# Energy above the bulk, mean nearest-neighbour distance, layer spacing and minimum direct gap for a set of sheets that contain bromine

For each of 12 sheets that contain bromine, the table lists the energy above the bulk, mean nearest-neighbour distance, layer spacing and minimum direct gap. These are computed values, obtained with PBE+D3(BJ) as implemented in the unnamed code.

| crystal | form | energy above the bulk (J/m²) | mean nearest-neighbour distance (Å) | layer spacing (Å) | minimum direct gap (eV) |
|---|---|---|---|---|---|
| LiBiBr2Cl2 | 2 layers | 0.24 | 2.664 | 5.0046 | 3.108 |
| Sc2Br3F3 | 2 layers | 0.21 | 2.284 | 5.6429 | 2.477 |
| IrBr3 | 2 layers | 0.27 | 2.498 | 5.9850 | 1.583 |
| AuBr | 5 layers | 0.31 | 2.487 | 6.2018 | 1.550 |
| AlBr3 | 2 layers | 0.21 | 2.509 | 6.2603 | 3.879 |
| CaCdBr4 | 3 layers | 0.20 | 2.824 | 6.3148 | 3.272 |
| Nb2SeS3Br4 | 2 layers | 0.29 | 2.429 | 6.4393 | 1.251 |
| Bi2I5Br | 4 layers | 0.20 | 3.022 | 6.8892 | 2.186 |
| Ti4BrN4Cl3 | 2 layers | 0.28 | 2.160 | 7.9289 | 0.387 |
| Ti2BrN2Cl | 2 layers | 0.30 | 2.174 | 8.0227 | 0.200 |
| HfBrN | 3 layers | 0.26 | 2.333 | 8.6278 | 2.112 |
| NaLiNb2Br12 | 2 layers | 0.27 | 2.552 | 9.9181 | 1.396 |

There is a tendency for the minimum direct gap to be smaller when the energy above the bulk is higher. The tendency does not hold for AuBr and Ti4BrN4Cl3. With 0.31 J/m² against 0.28 J/m², AuBr has the higher energy above the bulk, but with 1.550 eV against 0.387 eV, its minimum direct gap is larger. The 3 crystals that contain nitrogen have a mean minimum direct gap of 0.900 eV. For the others, the mean is 2.300 eV.